Calculated elastic constant C12 and lattice parameter a of crystals with the rock-salt structure

The table below lists the elastic constant C12 and lattice parameter a of 9 crystals with the rock-salt structure. All values were calculated with r2SCAN in the unnamed code.

| crystal | C12 (GPa) | a (Å) |
|---|---|---|
| TaB | 102.3 | 4.583 |
| InN | 132.4 | 4.655 |
| CdO | 112.7 | 4.706 |
| YP | 31.0 | 5.683 |
| YAs | 27.4 | 5.825 |
| CdTe | 35.2 | 6.081 |
| YSb | 19.6 | 6.210 |
| YBi | 18.3 | 6.323 |
| TlBr | 7.1 | 6.685 |

The elastic constant C12 ranges from 7.1 GPa for TlBr to 132.4 GPa for InN. In this table, a higher elastic constant C12 mostly goes along with a smaller lattice parameter a.

TaB and InN are one counterexample. The elastic constant C12 of InN (132.4 GPa) is higher than that of TaB (102.3 GPa), but the lattice parameter a of InN (4.655 Å) is larger than that of TaB (4.583 Å). In the series YP 31.0 GPa, YAs 27.4 GPa, YSb 19.6 GPa, YBi 18.3 GPa, only one element changes, moving down a group of the periodic table, and the elastic constant C12 falls at each step.